# Crystals that contain gold: computed Young's modulus, mean nearest-neighbour distance and bulk modulus

For 11 crystals that contain gold, Young's modulus, mean nearest-neighbour distance and bulk modulus were calculated with EAM in LAMMPS. The table sums up what came out.

| crystal | Young's modulus (GPa) | mean nearest-neighbour distance (Å) | bulk modulus (GPa) |
|---|---|---|---|
| AuMo2 (P-3m1) | 209.6 | 2.74 | 207 |
| AgAuPt3 (P-1) | 137.6 | 2.76 | 227 |
| AuPd3Pt (Pmmm) | 135.4 | 2.74 | 201 |
| FeAu3 (Cu3Au type) | 128.9 | 2.80 | 181 |
| Ag5AuPt6 (I4/mmm) | 124.4 | 2.75 | 158 |
| CoCuAu2Pd2 (Pm) | 120.5 | 2.66 | 171 |
| Fe2CoAu (Pmmm) | 112.9 | 2.54 | 147 |
| CuAuPd (P2/c) | 104.0 | 2.69 | 162 |
| Ni2CuAu5 (P2/m) | 99.6 | 2.70 | 153 |
| AgAu3 (Cu3Au type) | 90.4 | 2.87 | 156 |
| Zr4CoAu (I422) | 37.5 | 2.81 | 118 |

Sorting by Young's modulus mostly sorts by bulk modulus as well: crystals with a higher Young's modulus generally show a higher bulk modulus. Compare Fe2CoAu with AgAu3: Fe2CoAu has the higher Young's modulus, 112.9 GPa against 90.4 GPa, and still its bulk modulus is lower, 147 GPa against 156 GPa.